The densities of states near the Fermi level of crystals of two elements from calculation

Below are the densities of states near the Fermi level of 13 crystals of two elements. They were calculated, not measured. The method was r2SCAN, and the program was VASP 6.6.1. The geometries come from a prior relaxation with PBEsol. Mean atomic masses come from the formulas alone. No calculation was needed for them.

| crystal | mean atomic mass (u) | DOS within 0.2 eV of the Fermi level (states/eV per atom) |
|---|---|---|
| HfTa (R-3m) | 179.72 | 1.22 |
| NbCr2 (cubic Laves) | 65.63 | 0.96 |
| CoRu7 (Cmmm) | 95.80 | 0.98 |
| CuSe2 (Pnnm) | 73.83 | 0.46 |
| Mn3C4 (Immm) | 30.41 | 0.50 |
| Ir3Ru7 (P3m1) | 128.42 | 0.77 |
| Pd2Si (P-62m) | 80.31 | 0.19 |
| TiSi2 (Fddd) | 34.68 | 0.34 |
| TaW (CsCl type) | 182.39 | 0.69 |
| PtAs2 (Pnnm) | 114.97 | 0.09 |
| ScCo5 (P6/mmm) | 56.60 | 1.06 |
| W4Mo3 (I4mm) | 146.17 | 0.70 |
| Ta2N (I4_1/amd) | 125.30 | 0.36 |

In this table, the mean atomic mass does not follow the density of states near the Fermi level in any clear way. No crystal in the table exceeds the density of states near the Fermi level of HfTa, which is 1.22 states/eV per atom. None falls below that of PtAs2, which is 0.09 states/eV per atom.